Results for crystals that contain cobalt: maximum atomic spin moment and band gap on the k-point mesh

Calculated with r2SCAN in VASP, the maximum atomic spin moment and band gap on the k-point mesh of 8 crystals that contain cobalt are collected in the table below. All calculations start from structures relaxed with PBE+U. A gap below 0.1 eV counts as zero. No calculation is involved in the mean atomic mass, which is taken from the formula.

| crystal | max. spin moment of an atom (μB) | mean atomic mass (u) | gap on the k-point mesh (eV) |
|---|---|---|---|
| SrCoF4 (I4/mcm) | 2.8 | 37.1 | 1.79 |
| Rb4CdCo3F12 (P1) | 2.8 | 43.0 | 1.57 |
| Al2Co2O5 (P6_3/mmc) | 2.6 | 28.0 | 1.18 |
| Fe3Co3B4O12 (R3) | 3.6 | 26.3 | 0.83 |
| Na4CoCuF8 (I4/mcm) | 2.7 | 26.2 | 0.15 |
| LiCoOsO4 (P4_122) | 2.6 | 45.7 | 0.00 |
| SrMn4Co3O12 (Im-3) | 3.5 | 33.8 | 0.00 |
| Mn2Co3O8 (Cmce) | 4.0 | 31.9 | 0.00 |

Averaged over the 5 crystals that contain oxygen, the band gap on the k-point mesh is 0.40 eV. For the rest it is 1.17 eV. There is no clear link between band gap on the k-point mesh and maximum atomic spin moment among these crystals.

Whether every crystal listed here can actually be made is not settled by these calculations. Some are known only on paper.